The table below lists the lattice parameter a and basal-plane Drude plasma energy of 10 crystals of space group P-6, as calculated with PBEsol in VASP.

| crystal | a (Å) | basal-plane Drude plasma energy (eV) |
|---|---|---|
| TiTaVN3 | 5.0286 | 2.8 |
| Ta2VN3 | 5.0843 | 2.8 |
| TaNbVN3 | 5.0849 | 2.9 |
| HfTaVN3 | 5.1219 | 2.9 |
| ZrTaVN3 | 5.1411 | 2.9 |
| TaVMoP3 | 5.5403 | 3.4 |
| TaWMoP3 | 5.6212 | 3.5 |
| TaNbMoP3 | 5.6546 | 3.8 |
| Ta2MoN3 | 5.1538 | 4.3 |
| Ta2WN3 | 5.1529 | 4.6 |

The data indicate that lattice parameter a and basal-plane Drude plasma energy tend to increase together. A larger lattice parameter a is mostly accompanied by a higher basal-plane Drude plasma energy. This does not hold for TaWMoP3 and Ta2WN3. The lattice parameter a is 5.6212 Å for TaWMoP3 and 5.1529 Å for Ta2WN3, whereas the basal-plane Drude plasma energy is 3.5 eV for TaWMoP3 and 4.6 eV for Ta2WN3, so that the basal-plane Drude plasma energy of TaWMoP3 is lower. Despite closely similar values of lattice parameter a (5.1411 Å for ZrTaVN3, 5.1529 Å for Ta2WN3), the basal-plane Drude plasma energy is 2.9 eV for ZrTaVN3 and 4.6 eV for Ta2WN3.